This table records the calculated work function and density of states near the Fermi level for 13 sheets that contain selenium. All calculations were done with LDA in GPAW with local orbitals. Structural relaxation had been carried out earlier with PBE+D3(BJ), and the relaxed structures were used as given.

```
crystal             form  work function (eV)  DOS within 0.2 eV of the Fermi level (states/eV per atom)
TaSnSe4         2 layers                 5.5                                                      0.419
ZrHfTe2Se2      2 layers                 5.2                                                      0.215
TaBiSe2S2       2 layers                 5.8                                                      0.236
HfSnSe4     single layer                 6.0                                                      0.210
TaMoSe4         4 layers                 5.7                                                      0.555
TaSe2           4 layers                 5.7                                                      0.773
TiWSe2S2        2 layers                 6.1                                                      0.459
NbSe2           5 layers                 5.9                                                      0.908
NbWSe4      single layer                 5.6                                                      0.577
HfTaSe4         2 layers                 5.1                                                      0.375
ZrSnSe4     single layer                 6.0                                                      0.234
TaBiSe4         2 layers                 5.6                                                      0.269
TiSnSe4     single layer                 5.8                                                      0.214
```

Of the crystals in the table, TiWSe2S2 had the largest work function, at 6.1 eV, and HfTaSe4 the smallest work function, at 5.1 eV. Within this set, knowing the work function of a crystal said little about its density of states near the Fermi level. A mean work function of 5.4 eV was found for the 3 crystals that contain hafnium, and one of 5.8 eV for all others.